# Calculated mean nearest-neighbour distance, formation energy and density of states near the Fermi level of crystals of space group C2/m

The table below lists the mean nearest-neighbour distance, formation energy and density of states near the Fermi level I have calculated so far for 14 crystals of space group C2/m, using PBE+D3(BJ) in VASP.

| crystal | mean nearest-neighbour distance (Å) | formation energy (eV/atom) | DOS within 0.2 eV of the Fermi level (states/eV per atom) |
|---|---|---|---|
| CuTe2C2N2 | 1.515 | 0.479 | 0.1 |
| InAg | 2.875 | 0.021 | 0.3 |
| VPt2Se6 | 2.515 | -0.411 | 0.5 |
| NbPt2S6 | 2.409 | -0.569 | 0.6 |
| VSn2S6 | 2.467 | -0.582 | 0.4 |
| TaPtS4 | 2.426 | -0.667 | 0.5 |
| TiSn2Se2S4 | 2.536 | -0.684 | 0.2 |
| Ta2PdSe4S2 | 2.466 | -0.753 | 0.2 |
| TiSnSe2S2 | 2.529 | -0.775 | 0.3 |
| Nb2SnS6 | 2.502 | -0.857 | 0.2 |
| TiTaTe2S2 | 2.544 | -0.886 | 0.6 |
| Ti2VSe4S2 | 2.431 | -1.054 | 0.5 |
| TiTaSe2S2 | 2.476 | -1.130 | 0.4 |
| NbSbF8 | 1.979 | -2.579 | 0.3 |

The mean nearest-neighbour distance ranges from 1.515 Å for CuTe2C2N2 to 2.875 Å for InAg. In this table, the mean nearest-neighbour distance and the density of states near the Fermi level show no clear connection.